## Calculated effective hole mass and formation energy for crystals that contain oxygen

We calculated the effective hole mass and formation energy of 14 crystals that contain oxygen with rev-vdW-DF2, using VASP 6.6.1. The results are shown in the table below.

| crystal | hole mass (mₑ) | formation energy (eV/atom) |
|---|---|---|
| Ca2TaBiO6 (Pmm2) | 1.2 | -2.57 |
| MgSi2GeO6 (R3) | 1.3 | -2.47 |
| TiZn2GeO6 (R3) | 2.8 | -2.13 |
| TaSn2SbO6 (Amm2) | 0.7 | -1.87 |
| NbSn2BiO6 (R3) | 0.7 | -1.85 |
| CrClO (Pmmn) | 0.8 | -1.72 |
| MnPO3 (C2/m) | 2.7 | -1.71 |
| BiClO (P4/nmm) | 1.2 | -1.46 |
| SnO (Cmce) | 0.9 | -1.33 |
| ZnSnO2 (P4/nmm) | 0.7 | -1.30 |
| CdSnO2 (Cm) | 3.3 | -1.19 |
| GePbO2 (Cm) | 2.3 | -1.18 |
| SO2 (Aea2) | 2.0 | -1.18 |
| Sn2H2O (C2/m) | 0.3 | -0.34 |

Among these crystals, the formation energy is highest for Sn2H2O, where it reaches -0.34 eV/atom. It is lowest for Ca2TaBiO6, at -2.57 eV/atom. The formation energy and the effective hole mass show no clear connection in these results.